Calculated electron affinity, ionisation energy and minimum direct gap for films with (010) faces

Below are 8 films with (010) faces. For each one, the table shows the electron affinity, ionisation energy and minimum direct gap that come out of our PBEsol+D3 calculations in SIESTA. We take the crystal structures as relaxed beforehand with PBEsol, and compute everything here on top of them.

| crystal | crystal structure | film | electron affinity (eV) | ionisation energy (eV) | minimum direct gap (eV) |
|---|---|---|---|---|---|
| MgZnCd2S4(010) | Cm | 10.0 Å | 3.808 | 6.19 | 2.379 |
| CaPbF4(010) | P2_1/m | 7.5 Å | 1.834 | 6.53 | 4.819 |
| NaLiAl2Se4(010) | C222_1 | 9.6 Å | 3.273 | 4.41 | 1.203 |
| Si2GeN4(010) | P2_1/m | 5.9 Å | 4.483 | 6.11 | 1.628 |
| LiC(010) | Immm | 16.9 Å | 3.487 | 6.13 | 2.690 |
| MgCd3S4(010) | P2_1/m | 3.8 Å | 4.091 | 5.45 | 1.363 |
| Na2ZnSnO4(010) | C2/m | 6.3 Å | 3.527 | 4.85 | 1.497 |
| LiInF4(010) | Pbcn | 11.7 Å | 6.177 | 9.25 | 3.110 |

The electron affinity runs from 1.834 eV for CaPbF4(010) up to 6.177 eV for LiInF4(010). If we plot ionisation energy against electron affinity for these crystals, we get no clear pattern.